Data on crystals of space group P4/mmm that contain germanium: elastic constant C13, basal-plane Drude plasma energy and elastic constant C12

The following data cover 8 crystals of space group P4/mmm that contain germanium. Their elastic constant C13, basal-plane Drude plasma energy and elastic constant C12 were calculated with PBEsol, using the unnamed plane-wave code.

```
crystal,C13 (GPa),basal-plane Drude plasma energy (eV),C12 (GPa)
HfVGe2,33,3.14,160
ZrTaGe2,38,4.24,164
TaWGe4,91,4.57,140
TaWSi2Ge2,99,4.43,144
Pd2SiGe,118,6.72,128
HfRu2Ge,142,3.77,180
TiRu2Ge,146,3.98,169
Ru2SiGe,147,6.14,142
```

The elastic constants C12 and basal-plane Drude plasma energies broadly run in opposite directions: crystals with a higher elastic constant C12 mostly show a lower basal-plane Drude plasma energy. The tendency does not hold for TiRu2Ge and HfVGe2. Here the crystal with the higher elastic constant C12, TiRu2Ge (169 GPa against 160 GPa), has the higher basal-plane Drude plasma energy (3.98 eV against 3.14 eV). The basal-plane Drude plasma energy ranges from 3.14 eV for HfVGe2 to 6.72 eV for Pd2SiGe. The elastic constant C12 of TaWGe4, 140 GPa, is close to that of Ru2SiGe, 142 GPa. Their basal-plane Drude plasma energies, however, are 4.57 eV and 6.14 eV.